A table of density and volume per atom for crystals that contain tungsten

The table below lists the density and volume per atom of 16 crystals that contain tungsten, calculated with MACE-MPA-0+D3(BJ) in MACE. The mean atomic mass is not a calculated result. It follows directly from the formula.

| crystal | structure | mean atomic mass (u) | density (g/cm³) | volume per atom (Å³) |
|---|---|---|---|---|
| NaNbWO6 | Imma | 44 | 4.63 | 15.760 |
| RbNbWO6 | Imma | 51 | 5.34 | 15.835 |
| SrMnWO6 | P312 | 47 | 5.68 | 13.713 |
| WMo3Se3S5 | Cm | 72 | 6.43 | 18.699 |
| MgWO4 | P2/c | 45 | 6.68 | 11.270 |
| WMoSeS3 | P3m1 | 76 | 6.84 | 18.400 |
| Cr2WSi6 | C222 | 51 | 6.90 | 12.199 |
| WMoSe3S | P3m1 | 91 | 7.70 | 19.712 |
| W4SeS7 | Pm | 87 | 7.91 | 18.165 |
| WMoSe4 | Pmma | 99 | 8.00 | 20.602 |
| W2SeS3 | P-3m1 | 90 | 8.13 | 18.485 |
| WSeS | P-6m2 | 98 | 8.40 | 19.438 |
| W4Se5S3 | Pm | 102 | 8.59 | 19.761 |
| W4Se5S3 | P3m1 | 102 | 8.70 | 19.511 |
| WTeS | Cm | 114 | 8.91 | 21.334 |
| W4Se7S | Pm | 110 | 8.94 | 20.439 |

Where the mean atomic mass is higher, the volume per atom is usually larger too. NaNbWO6 and Cr2WSi6 break the rule: Cr2WSi6 has a higher mean atomic mass (51 u against 44 u) and still a smaller volume per atom (12.199 Å³ against 15.760 Å³). The 4 crystals that contain oxygen have a mean volume per atom of 14.145 Å³, the others one of 18.895 Å³.